**Crystals of space group I-43d: band gap and volume per atom**

Below are band gap and volume per atom for 7 crystals of space group I-43d. Every value is a calculated result. The calculations used PBE and were run in Quantum ESPRESSO 7.5.

\begin{tabular}{lrr}
\hline
crystal & band gap (eV) & volume per atom (Å³) \\
\hline
Si3N4 & 4.04 & 9.8 \\
Zr3N4 & 1.54 & 16.0 \\
Sn3N4 & 0.26 & 15.3 \\
Sr4Bi3 & 0.00 & 38.0 \\
Si3P4 & 0.00 & 18.9 \\
Si3Sb4 & 0.00 & 27.4 \\
Si3As4 & 0.00 & 21.7 \\
\hline
\end{tabular}

The volume per atom ranges from 9.8 Å³ for Si3N4 to 38.0 Å³ for Sr4Bi3. Crystals with a larger band gap mostly have a smaller volume per atom. The tendency does not hold for every pair. For Zr3N4, the band gap is larger than for Sn3N4 (1.54 eV and 0.26 eV), but the volume per atom is larger (16.0 Å³ and 15.3 Å³). The mean volume per atom is 13.7 Å³ for the 3 crystals that contain nitrogen and 26.5 Å³ for all others.